In the table below are the mean nearest-neighbour distance and density of 9 crystals of space group C2/m that contain sulfur. These values were not taken from elsewhere but calculated by us with MACE-MPA-0 in MACE 0.3.16.

| crystal | mean nearest-neighbour distance (Å) | density (g/cm³) |
|---|---|---|
| Pb4Te3S | 3.1453 | 7.760 |
| Pb4TeSeS2 | 3.0606 | 7.607 |
| Sn4Te2SeS | 3.0284 | 5.927 |
| Sn4TeSeS2 | 2.9873 | 5.601 |
| Ge4TeSeS2 | 2.7279 | 5.189 |
| Li2ScBiS4 | 2.6431 | 4.106 |
| Mg3CdS4 | 2.6261 | 3.502 |
| Mg3ZnS4 | 2.5801 | 3.173 |
| Sr2ZrHfS4O2 | 2.3945 | 4.948 |

Of all the entries, Pb4Te3S shows the largest mean nearest-neighbour distance, namely 3.1453 Å, and Sr2ZrHfS4O2 the smallest, namely 2.3945 Å. In most cases, the crystals whose mean nearest-neighbour distance is larger are also those whose density is higher.

The comparison between Mg3CdS4 and Sr2ZrHfS4O2 runs the other way. Although the mean nearest-neighbour distance of Mg3CdS4 is larger, at 2.6261 Å against 2.3945 Å, its density is lower, at 3.502 g/cm³ against 4.948 g/cm³. The values Ge4TeSeS2 2.7279 Å, Sn4TeSeS2 2.9873 Å, Pb4TeSeS2 3.0606 Å show the mean nearest-neighbour distance rising with every step down the group of the one element that changes.